# Density and lattice parameter a for a set of crystals of space group Pmc2_1 that contain sulfur

For this report I calculated the density and lattice parameter a of 8 crystals of space group Pmc2_1 that contain sulfur, using rev-vdW-DF2 in CP2K, and the results are gathered in the table below.

```
crystal    density (g/cm³)   a (Å)
WMoTe3S              7.750  3.4847
TaNbAu2S6            6.696  3.5732
Sn2SeS               5.280  4.1585
TaNbAg2S6            5.108  3.5267
TaNbCu2S6            5.042  3.5070
Ge2SeS               4.603  3.8322
GeSnS2               4.500  3.8920
Li2TaNbS6            4.026  3.4632
```

Sn2SeS comes out with the largest lattice parameter a in the table, 4.1585 Å, whilst Li2TaNbS6 has the smallest lattice parameter a, 3.4632 Å. For these crystals, the lattice parameter a and the density seem to vary independently of each other. Although the lattice parameter a of WMoTe3S (3.4847 Å) is very close to that of TaNbCu2S6 (3.5070 Å), the density is quite different: 7.750 g/cm³ against 5.042 g/cm³.